**Ionisation energy, minimum direct gap and electron affinity of single layers**

Below are ionisation energy, minimum direct gap and electron affinity of 13 single layers. All values were calculated with HSE06@PBE in GPAW. All geometries come from an earlier relaxation with PBE+D3(BJ).

```
crystal	ionisation energy (eV)	minimum direct gap (eV)	electron affinity (eV)
LiPH2O2	7.5	6.8	0.68
WMo3S8	6.0	2.4	3.64
MgZnH4O4	5.5	4.4	1.15
AlClO	8.9	7.5	1.51
BiSbI6	6.6	3.1	3.66
LuYCl6	9.3	6.7	2.64
SrH4O3	7.2	6.1	1.12
NbS2Cl2	6.0	2.5	3.44
Bi5SbTe9	5.5	1.6	4.09
YCl3	9.4	6.6	2.74
In2Te5	5.3	1.9	3.69
Bi3SbTe6	5.5	1.6	4.10
CdGeCl6	8.7	3.9	4.84
```

Mean minimum direct gap: 1.7 eV for the 3 crystals that contain tellurium, 5.0 eV for the rest. Crystals with a higher ionisation energy mostly have a larger minimum direct gap as well. An exception: WMo3S8 has a higher ionisation energy than MgZnH4O4 (6.0 eV against 5.5 eV), while its minimum direct gap is smaller (2.4 eV against 4.4 eV).